## Films with (100) faces that contain silicon compared by surface energy, mean nearest-neighbour distance and work function

We calculated the surface energy, mean nearest-neighbour distance and work function for 7 films with (100) faces that contain silicon with PBE in VASP, and the results are listed below.

```json
[
  {"crystal": "TiIrSi2(100)", "crystal structure": "Pmn2_1", "film": "3.9 Å", "surface energy (J/m²)": 1.45, "mean nearest-neighbour distance (Å)": 2.461, "work function (eV)": 4.7},
  {"crystal": "Ti2CoNiSi2(100)", "crystal structure": "Pmn2_1", "film": "7.3 Å", "surface energy (J/m²)": 2.55, "mean nearest-neighbour distance (Å)": 2.347, "work function (eV)": 4.4},
  {"crystal": "TiPtSi2(100)", "crystal structure": "Pmn2_1", "film": "4.0 Å", "surface energy (J/m²)": 1.12, "mean nearest-neighbour distance (Å)": 2.463, "work function (eV)": 4.6},
  {"crystal": "CoNiSi2(100)", "crystal structure": "P2_1", "film": "4.5 Å", "surface energy (J/m²)": 1.31, "mean nearest-neighbour distance (Å)": 2.290, "work function (eV)": 4.7},
  {"crystal": "TiTaSi2(100)", "crystal structure": "Cmmm", "film": "3.6 Å", "surface energy (J/m²)": 2.02, "mean nearest-neighbour distance (Å)": 2.549, "work function (eV)": 3.6},
  {"crystal": "NiSi(100)", "crystal structure": "Pnma", "film": "7.8 Å", "surface energy (J/m²)": 2.09, "mean nearest-neighbour distance (Å)": 2.284, "work function (eV)": 4.8},
  {"crystal": "NiIrSi2(100)", "crystal structure": "Pmn2_1", "film": "7.0 Å", "surface energy (J/m²)": 1.98, "mean nearest-neighbour distance (Å)": 2.308, "work function (eV)": 4.9}
]
```

In this table, the surface energy and the mean nearest-neighbour distance are not related in any clear way.